# Computed net spin moment per atom and formation energy for crystals that contain tin

The entries in the table are the net spin moment per atom and formation energy of 11 crystals that contain tin, computed with PBE+D3(BJ) in GPAW. The mean atomic mass is simply obtained from the formula, whereas the other values come from the calculations.

```
crystal,structure,mean atomic mass (u),net moment per atom (μB),formation energy (eV/atom)
VSn3S8,P2/m,55.30,0.1,-0.5941
VSnSe3S,P3m1,73.10,0.2,-0.5030
VSnS4,P-6m2,49.65,0.1,-0.5351
VSn3Se2S6,P2/m,63.11,0.1,-0.5385
VSnSe2S2,Pm,65.29,0.1,-0.5559
VSn3SeS7,P3m1,59.21,0.1,-0.5784
VSn4S10,C2/m,56.43,0.1,-0.5814
VMo2SnS8,P-6m2,51.50,0.1,-0.7401
NbVSnS6,Cm,50.55,0.1,-0.8438
VSn2Se4S2,C2/m,74.26,0.1,-0.4652
VSn2Te3SeS2,P3m1,90.47,0.1,-0.3114
```

The formation energy and the mean atomic mass go roughly hand in hand: a higher formation energy usually comes with a higher mean atomic mass. The trend does not hold for VSnS4 and VSn4S10. With −0.5351 eV/atom, VSnS4 has the higher formation energy (against −0.5814 eV/atom for VSn4S10), but its mean atomic mass is lower: 49.65 u against 56.43 u. The highest formation energy in the table belongs to VSn2Te3SeS2 (−0.3114 eV/atom), the lowest to NbVSnS6 (−0.8438 eV/atom). If we separate the 6 crystals that contain selenium from the others, their mean formation energy is −0.4921 eV/atom against −0.6589 eV/atom.